Results for crystals that contain yttrium: density, effective electron mass, volume per atom and minimum direct gap

The table below lists the density, effective electron mass, volume per atom and minimum direct gap of 7 crystals that contain yttrium, calculated with revPBE in GPAW.

| crystal | density (g/cm³) | electron mass (mₑ) | volume per atom (Å³) | minimum direct gap (eV) |
|---|---|---|---|---|
| LaYAl2O6 (R32) | 5.679 | 1.4 | 11.05 | 4.7 |
| YAlGaN3 (Imm2) | 5.561 | 0.2 | 11.33 | 1.3 |
| YSc2InN4 (P4mm) | 5.609 | 0.3 | 12.94 | 0.5 |
| YAl2GaN4 (P3m1) | 4.286 | 0.2 | 13.01 | 2.4 |
| YHSe (P-6m2) | 5.515 | 0.3 | 16.95 | 2.0 |
| K2NaYF6 (Fm-3m) | 2.721 | 0.6 | 18.56 | 6.4 |
| Y2MgTe4 (P-6m2) | 4.055 | 1.1 | 41.69 | 1.2 |

The volume per atom ranged from 11.05 Å³ for LaYAl2O6 to 41.69 Å³ for Y2MgTe4. Crystals with a larger volume per atom mostly had a lower density, though not in every case. An exception to this was found in YSc2InN4 compared with YAlGaN3: 12.94 Å³ against 11.33 Å³ for the volume per atom, which is larger for YSc2InN4, but 5.609 g/cm³ against 5.561 g/cm³ for the density, which is higher for YSc2InN4. For the 3 crystals that contain aluminium, the mean volume per atom came to 11.80 Å³, compared with 22.54 Å³ for the others. The volume per atom hardly separated YSc2InN4 (12.94 Å³) from YAl2GaN4 (13.01 Å³). The density did: 5.609 g/cm³ for YSc2InN4, 4.286 g/cm³ for YAl2GaN4. With revPBE, volumes usually come out slightly too large and densities slightly too low.